The following table holds calculated values. It gives the formation energy, volume per atom and density for 8 crystals that contain antimony. The calculations used BEEF-vdW in VASP. The mean atomic mass is not a result of the calculations. It follows from the formula of each crystal.

```
crystal,structure,formation energy (eV/atom),mean atomic mass (u),volume per atom (Å³),density (g/cm³)
In5Sb2As3,Imm2,-0.1647,104.24,32.976,5.25
Ga8Sb7P,P3m1,-0.1665,90.07,29.257,5.11
In2SbAs,P-6m2,0.0488,106.58,27.506,6.43
InBSb2,P3m1,0.4643,92.29,27.058,5.66
Ga4SbP3,P6_3mc,-0.3102,61.70,23.127,4.43
Sb2SeO2,I4/mmm,-0.8886,70.90,17.702,6.65
Ti2FeCoSb2,R3m,-0.4434,75.67,17.434,7.21
LuSbO4,I4_1/a,-2.3714,60.12,12.659,7.89
```

The highest formation energy belongs to InBSb2. The lowest formation energy belongs to LuSbO4. As a rule, a higher mean atomic mass goes with a higher formation energy in this table. Compare In5Sb2As3 with InBSb2. The mean atomic mass is higher for In5Sb2As3 (104.24 u against 92.29 u). The formation energy is lower for In5Sb2As3 (−0.1647 eV/atom against 0.4643 eV/atom). This runs against the tendency. Of the crystals in the table, 3 contain indium. For these, the formation energy averages 0.1161 eV/atom. For the rest, it averages −0.8360 eV/atom.